A table of maximum shift of a host atom, outward shift of the neighbours and maximum gap near the Fermi level for silver vacancies

Collected here are the maximum shift of a host atom, outward shift of the neighbours and maximum gap near the Fermi level of 6 silver vacancies, as obtained from PBEsol calculations in VASP 6.6.1.

| crystal | crystal structure | defect | max. shift of a host atom (Å) | mean outward shift of neighbours (Å) | max. gap near the Fermi level (eV) |
|---|---|---|---|---|---|
| AgBr | rock salt | Ag vacancy, cell of 31 atoms | 0.07 | 0.07 | 0.63 |
| AgH | wurtzite | Ag vacancy, cell of 35 atoms | 0.17 | -0.08 | 0.89 |
| AgReO4 | I4_1/a | Ag vacancy, cell of 23 atoms | 0.27 | 0.10 | 2.12 |
| Li3Ag3BrCl5 | P3m1 | Ag vacancy (site 2 of 3), cell of 35 atoms | 0.28 | 0.03 | 1.58 |
| NaAgSe | P4/nmm | Ag vacancy, cell of 23 atoms | 0.29 | 0.02 | 0.35 |
| LaAgF4 | R-3m | Ag vacancy, cell of 23 atoms | 0.43 | 0.28 | 2.92 |

The Ag vacancy in LaAgF4 has the largest maximum gap near the Fermi level in the table, 2.92 eV, and the Ag vacancy in NaAgSe the smallest maximum gap near the Fermi level, 0.35 eV. In most cases, a crystal with a larger outward shift of the neighbours also has a larger maximum gap near the Fermi level. Compared with the Ag vacancy in AgH, the Ag vacancy in AgBr has the larger outward shift of the neighbours (0.07 Å against -0.08 Å). Even so, its maximum gap near the Fermi level is smaller: 0.63 eV against 0.89 eV.